# Formation energy and mean nearest-neighbour distance of crystals of space group Amm2

Here are 9 crystals of space group Amm2. We calculated their formation energy and mean nearest-neighbour distance with PBE, using VASP 6.6.1.

```
crystal        formation energy (eV/atom)  mean nearest-neighbour distance (Å)
Ga2NiAg                            -0.053                               2.5163
BaSrCu2O4                          -1.670                               2.0733
Cs2Y2Cd2Te5Se                      -1.149                               3.0153
MnFeCoNi                           -0.010                               2.4670
Nb2SbO7F                           -2.242                               1.9572
BaSrRu2O6                          -1.707                               2.1320
Zr2HfTiO8                          -3.295                               2.0083
Sr2ScTaO6                          -3.147                               2.1295
Ni2Pt4Ge3                          -0.309                               2.4723
```

- For the formation energy, the two ends are MnFeCoNi at -0.010 eV/atom and Zr2HfTiO8 at -3.295 eV/atom.
- Now compare the formation energy with the mean nearest-neighbour distance. A higher formation energy mostly comes with a larger mean nearest-neighbour distance.
- But look at MnFeCoNi and Cs2Y2Cd2Te5Se. MnFeCoNi has the higher formation energy, -0.010 eV/atom against -1.149 eV/atom. Yet its mean nearest-neighbour distance is smaller: 2.4670 Å against 3.0153 Å.
- There are 3 crystals here that contain nickel. On average their formation energy is -0.124 eV/atom, against -2.202 eV/atom for the remaining ones.

Keep this in mind: some of these crystals exist only on paper. Calculations of this kind do not show which ones can be made.